For 15 point defects in crystals that contain copper, the distance to the site's neighbours and change in volume per atom were calculated in MACE 0.3.16 with MACE-MPA-0, and the table collects the results.

```
crystal        crystal structure                                                               defect  mean distance to neighbours (Å)  change in volume (%)
GaCuTe2                    I-42d  Zn-doped, +1.6% biaxial strain in the (001) plane, cell of 32 atoms                             2.69                   0.7
LiCuPd2                  Heusler                                           Fe-doped, cell of 32 atoms                             2.62                  -0.6
MgCuSn              half-Heusler                                           Al-doped, cell of 24 atoms                             2.62                  -1.0
CoNiCu                      P3m1                                                             11.1% Fe                             2.52                   0.6
Co5Cu                      P-62m                                                             16.7% Ni                             2.48                  -0.3
CuAu7                      Fm-3m                                           Pt-doped, cell of 32 atoms                             2.94                   0.3
CoCu                        R-3m                                                               25% Al                             2.54                   1.5
Ga2CuAgTe2Se2                 C2                                                               10% Zn                             2.57                  -0.1
LuCu2O4                   I4_1/a                                           Cd-doped, cell of 28 atoms                             2.21                   3.1
Al3CoNiCu                   Amm2                                           Ge-doped, cell of 24 atoms                             2.64                   2.7
CuAg11Sn4                   Fmm2                                           Ga-doped, cell of 32 atoms                             2.94                  -1.2
TiAl4Cu                   I4/mmm                                           Ni-doped, cell of 24 atoms                             2.63                  -0.6
NiCu3Pt                      R3m                                                             8.33% Mn                             2.65                   0.9
Cu2GeS3                     Imm2                                            O-doped, cell of 30 atoms                             2.49                  -0.5
CoCuSn2                    P-3m1                                                               25% Zn                             2.72                   3.9
```

We saw no clear link between the distance to the site's neighbours and the change in volume per atom of these crystals. With almost equal distance to the site's neighbours (2.62 Å for Fe-doped LiCuPd2, 2.64 Å for Ge-doped Al3CoNiCu), the two differed clearly in change in volume per atom, at -0.6 % and 2.7 %. Averaged over the 5 crystals that contain cobalt, the change in volume per atom was 1.7 %, compared with 0.1 % for the others. The smallest change in volume per atom in the table belonged to Ga-doped CuAg11Sn4 (-1.2 %), the largest to CoCuSn2 with 25% Zn (3.9 %).